Sheets that contain indium: interlayer binding energy, mean nearest-neighbour distance and layer spacing

This table contains the interlayer binding energy, mean nearest-neighbour distance and layer spacing of 7 sheets that contain indium. All values were obtained from calculations with PET-OMat-S+D3(BJ) in UPET.

| crystal | form | binding energy of the two layers (J/m²) | mean nearest-neighbour distance (Å) | layer spacing (Å) |
|---|---|---|---|---|
| AlInO3 | turned 180°, O over Al | 0.3772 | 1.9819 | 7.325 |
| GaInS2 | parallel, S over a deeper S | 0.2841 | 2.4479 | 7.854 |
| In2SeS | turned 180°, Se over a hollow | 0.2949 | 2.6012 | 8.124 |
| GaInTeS | turned 180°, S over Ga | 0.3007 | 2.6038 | 8.159 |
| InS | turned 180°, S over S | 0.1707 | 2.5357 | 8.780 |
| InTe | parallel, Te over Te | 0.1727 | 2.8219 | 9.536 |
| InSbTeSe2 | turned 180°, Te over Se | 0.2446 | 2.8439 | 10.362 |

Of the crystals in the table, AlInO3 has the highest interlayer binding energy (0.3772 J/m²) and InS the lowest (0.1707 J/m²). In most cases, a higher interlayer binding energy is accompanied by a smaller layer spacing. GaInTeS departs from this tendency: its interlayer binding energy is higher than that of GaInS2 (0.3007 J/m² against 0.2841 J/m²), yet its layer spacing is larger (8.159 Å against 7.854 Å).